Indium-doped crystals that contain oxygen: distance to the site's neighbours and maximum gap near the Fermi level

The values in the table are computed ones: the distance to the site's neighbours and maximum gap near the Fermi level of 8 indium-doped crystals that contain oxygen, from PBE runs in the unnamed plane-wave code.

```
crystal,crystal structure,defect,mean distance to neighbours (Å),max. gap near the Fermi level (eV)
Mg4ZnO5,R-3m,"In-doped, cell of 40 atoms",2.2509,2.699
ZrHfTi2O8,Pmm2,"In-doped, cell of 24 atoms",2.1733,1.854
PbTiO3,I4/m,"In-doped, cell of 40 atoms",2.3411,1.325
SiGeSn2O8,Cmm2,"In-doped, cell of 48 atoms",2.1300,1.257
Mg2Zn3O5,Imm2,"In-doped, cell of 30 atoms",2.1237,1.087
MgZn5O6,Cm,"In-doped, cell of 36 atoms",2.1088,0.848
MgZn3Cd2O6,Cm,"In-doped, cell of 36 atoms",2.0928,0.432
MgRh2O4,spinel,"In-doped, cell of 56 atoms",2.1552,0.239
```

Crystals with a larger maximum gap near the Fermi level tend to have a larger distance to the site's neighbours as well, though this is not a strict rule. An example that breaks the trend is In-doped Mg2Zn3O5, which has a larger maximum gap near the Fermi level than In-doped MgRh2O4 (1.087 eV and 0.239 eV) but a distance to the site's neighbours that is smaller (2.1237 Å and 2.1552 Å). The largest maximum gap near the Fermi level belongs to In-doped Mg4ZnO5 (2.699 eV), the smallest maximum gap near the Fermi level to In-doped MgRh2O4 (0.239 eV).